# Calculated lattice parameter b, lattice parameter a and density of crystals of space group Pmma that contain molybdenum

For 6 crystals of space group Pmma that contain molybdenum we calculated the lattice parameter b, lattice parameter a and density with r2SCAN, using the unnamed plane-wave code. The results are collected in the table below. Mean atomic masses were computed from the chemical formulae and do not depend on the calculations.

| crystal | b (Å) | a (Å) | density (g/cm³) | mean atomic mass (u) |
|---|---|---|---|---|
| PtMo | 2.7292 | 4.48 | 15.98 | 145.5 |
| IrMo | 2.7580 | 4.43 | 16.25 | 144.1 |
| AgMo | 2.6816 | 4.60 | 10.43 | 101.9 |
| NiMo | 2.6044 | 4.25 | 9.97 | 77.3 |
| TaMoN2 | 2.9333 | 5.55 | 12.26 | 76.2 |
| WMoO6 | 3.7931 | 5.36 | 5.72 | 47.0 |

The lattice parameter b and the lattice parameter a broadly increase together across the table. This tendency is not without exceptions. IrMo has a larger lattice parameter b than AgMo (2.7580 Å against 2.6816 Å), yet its lattice parameter a is smaller (4.43 Å against 4.60 Å).